Calculated maximum atomic spin moments of crystals that contain rhodium

The following table contains calculated maximum atomic spin moments for 13 crystals that contain rhodium. The calculations were done with PBE in FLEUR MaX-R8.1. Before these calculations, I relaxed all structures with PBEsol. The mean atomic mass follows from the formula alone and is not a result of the calculations.

| crystal | mean atomic mass (u) | max. spin moment of an atom (μB) |
|---|---|---|
| AlFePtRh (Pmmm) | 95 | 3.006 |
| InFe3Rh4 (Pmmm) | 87 | 3.195 |
| Co3Rh3Ru2 (P3m1) | 86 | 1.851 |
| MnRh2Ge (Heusler) | 83 | 3.587 |
| FeRh (CsCl type) | 79 | 3.167 |
| Co7Rh3Ru2 (P321) | 77 | 1.427 |
| AlFePdRh (Pmmm) | 73 | 2.945 |
| CoNi2Rh (Heusler) | 70 | 1.885 |
| Fe2CoRh (Heusler) | 68 | 2.970 |
| Co6NiRh (Pm) | 64 | 1.772 |
| AlCo2Rh (R-3m) | 62 | 1.073 |
| AlFeNiRh (Pmmm) | 61 | 2.834 |
| CuRh2O4 (spinel) | 48 | 0.000 |

The maximum atomic spin moment and the mean atomic mass mostly rise together in this table: a larger maximum atomic spin moment usually goes with a higher mean atomic mass. This does not hold for Fe2CoRh and Co3Rh3Ru2. Although the maximum atomic spin moment of Fe2CoRh is larger (2.970 μB compared with 1.851 μB), its mean atomic mass of 68 u is lower than the 86 u of Co3Rh3Ru2. I find a mean maximum atomic spin moment of 3.019 μB for the 6 crystals that contain iron, and 1.656 μB for the rest. The smallest maximum atomic spin moment in this set is that of CuRh2O4 (0.000 μB), and the largest is that of MnRh2Ge (3.587 μB). The maximum atomic spin moment rises steadily as one element is replaced by the next heavier member of its group (AlFeNiRh 2.834 μB, AlFePdRh 2.945 μB, AlFePtRh 3.006 μB).